# Films with (110) faces: density of states near the Fermi level and surface energy

Table contents: density of states near the Fermi level and surface energy of 8 films with (110) faces, from PBEsol calculations performed with VASP.

```
crystal       crystal structure    film  DOS within 0.2 eV of the Fermi level (states/eV per atom)  surface energy (J/m²)
Zr2CN(110)               P4/mmm   9.2 Å                                                        0.2                   1.62
Pd(110)                     fcc   4.1 Å                                                        2.7                   2.02
ZrTi2N3(110)             I4/mmm   4.4 Å                                                        0.5                   1.51
CoCu2(110)                 C2/m   9.4 Å                                                        1.0                   2.25
AlRu(110)             CsCl type  17.0 Å                                                        0.9                   2.57
Al(110)                     fcc  11.4 Å                                                        0.5                   1.14
SrZn2N2(110)               P2/m   7.6 Å                                                        0.2                   0.29
TiAl2Ag(110)             P4/mmm  10.2 Å                                                        0.7                   1.51
```

A higher density of states near the Fermi level is mostly accompanied by a higher surface energy. For Pd(110) and AlRu(110) the trend does not hold: Pd(110) has the higher density of states near the Fermi level (2.7 states/eV per atom, 0.9 states/eV per atom for AlRu(110)), and its surface energy of 2.02 J/m² is lower than the 2.57 J/m² of AlRu(110). Al(110) and Zr2CN(110) also depart from the trend. Al(110) has the higher density of states near the Fermi level (0.5 states/eV per atom against 0.2 states/eV per atom), but its surface energy is lower than that of Zr2CN(110) (1.14 J/m² against 1.62 J/m²). Mean density of states near the Fermi level: 0.3 states/eV per atom for the 3 crystals that contain nitrogen, 1.2 states/eV per atom for the rest.